Gathered in the table are 8 oxygen interstitials, together with their gap between filled and empty levels, defect formation energy and maximum shift of a host atom as calculated with the unnamed code using PBEsol.

```
crystal	crystal structure	defect	gap between filled and empty levels (eV)	defect formation energy (eV)	max. shift of a host atom (Å)
Ga6AsP5	P3m1	O interstitial, cell of 37 atoms	0.8	-1.24	0.57
SiC	P6_3mc	O interstitial, cell of 49 atoms	1.4	0.88	0.47
La2O3	Ia-3	O interstitial, cell of 41 atoms	3.4	5.96	1.21
NaMgF3	Pnma	O interstitial, cell of 41 atoms	3.5	3.08	1.09
ScInN2	P4/mmm	O interstitial, cell of 33 atoms	0.6	0.55	0.52
CaF2	Pnma	O interstitial, cell of 25 atoms	3.9	3.01	0.81
LaY3O6	P3m1	O interstitial, cell of 31 atoms	3.8	0.55	0.75
Al2TeC	R3m	O interstitial, cell of 65 atoms	0.1	-2.59	0.54
```

The O interstitial in SiC has the smallest maximum shift of a host atom in the table, 0.47 Å, whereas that of the O interstitial in La2O3, 1.21 Å, is the largest. Taken together, the entries show the maximum shift of a host atom growing with the defect formation energy in most cases, so that a higher defect formation energy mostly goes with a larger maximum shift of a host atom. A counterexample is provided by the O interstitial in SiC, whose defect formation energy is higher than that of the O interstitial in Ga6AsP5 (0.88 eV against -1.24 eV) while its maximum shift of a host atom is smaller (0.47 Å against 0.57 Å). Throughout, the defects are taken to be neutral, and their energies are referred to the pure elements with which atoms are exchanged.